For 9 crystals that contain tantalum, we calculated the minimum direct gaps. The calculations used rev-vdW-DF2 and were carried out in CP2K. The crystal structures were relaxed beforehand with r2SCAN. Unlike the other columns, the mean atomic mass is not a calculated value. It is read off the formula.

| crystal | structure | minimum direct gap (eV) | mean atomic mass (u) |
|---|---|---|---|
| CsTaS3 | P6_3mc | 0.474 | 82 |
| Ta3NbN4 | C2 | 0.788 | 86 |
| NaTaN2 | R-3m | 2.016 | 58 |
| TaTlS3 | Pnma | 0.563 | 96 |
| SrCaTaGaO6 | I-4 | 4.288 | 47 |
| Sr2TaAlO6 | P4/mmm | 1.770 | 48 |
| TaN | I4_1md | 0.924 | 97 |
| ScTaO4 | P2_1 | 3.222 | 48 |
| YTaO4 | I-4m2 | 3.125 | 56 |

Look down the table, and a pattern appears. A higher mean atomic mass generally goes with a smaller minimum direct gap. The tendency does not hold for TaN and CsTaS3. Of the two, TaN has the higher mean atomic mass, at 97 u compared with 82 u. But its minimum direct gap of 0.924 eV is larger than the 0.474 eV of CsTaS3. SrCaTaGaO6 has the largest minimum direct gap in the table. The smallest belongs to CsTaS3. Among the crystals, 4 contain oxygen. Their mean minimum direct gap is 3.101 eV, compared with 0.953 eV for the others.